The table below lists the calculated band gap, density and volume per atom of 6 crystals of space group P-6m2, obtained with r2SCAN+D3(BJ)-ATM+SOC in the unnamed code. Keep in mind that the mean atomic mass follows from the formula alone.

```
crystal    band gap (eV)  density (g/cm³)  volume per atom (Å³)  mean atomic mass (u)
Al2GaInN4            1.9            5.323                  11.5                 36.82
MoSn3S8              0.0            4.546                  21.6                 59.05
MoSeS                0.6            5.907                  19.4                 68.99
W3MoS8               0.9            6.881                  18.2                 75.33
GaHgS2               0.0            5.539                  25.1                 83.61
GaTlS2               0.8            5.715                  24.6                 84.56
```

Next, set band gap against volume per atom. On the whole, the crystals with a larger band gap are those with a smaller volume per atom. GaTlS2 runs against this trend. Its band gap is larger than that of MoSn3S8 (0.8 eV against 0.0 eV), yet its volume per atom is larger (24.6 Å³ against 21.6 Å³).